## Densities of states near the Fermi level of crystals that contain oxygen

The table lists densities of states near the Fermi level for 18 crystals that contain oxygen, calculated with PBEsol in FLEUR. The calculations use structures relaxed previously with PBE. Mean atomic masses come from the chemical formulas, not from the calculations.

```
crystal             mean atomic mass (u)  DOS within 0.2 eV of the Fermi level (states/eV per atom)
ZrNb2O6 (Immm)                        41                                                       1.01
Co2SO (R-3m)                          41                                                       1.78
NiSbO3 (P4mm)                         46                                                       0.41
SrNbO3 (Imma)                         46                                                       0.27
LiOsO3 (R-3c)                         49                                                       0.55
Ba2TiNbO6 (P4/mmm)                    51                                                       0.21
Ba2NbRuO6 (P4/mmm)                    56                                                       0.31
NaLaIrO4 (I4mm)                       60                                                       0.52
RhIrO4 (Cmmm)                         60                                                       0.54
Sr2IrO4 (I4/mmm)                      62                                                       0.55
NiBiO3 (P4mm)                         63                                                       0.35
Pr2O3 (P-3m1)                         66                                                       2.45
RbLaIrO4 (I4mm)                       69                                                       0.58
TaO2 (P4_2/mnm)                       71                                                       0.40
Eu3CoO4 (Pm-3m)                       72                                                       1.35
LaCrSbO (P4/nmm)                      82                                                       0.46
LaMnSbO (P4/nmm)                      83                                                       0.66
HgBiO2 (P6_3/mmc)                    110                                                       0.58
```

The highest density of states near the Fermi level belongs to Pr2O3, at 2.45 states/eV per atom, and the lowest density of states near the Fermi level to Ba2TiNbO6, at 0.21 states/eV per atom. The table shows no clear relation between density of states near the Fermi level and mean atomic mass.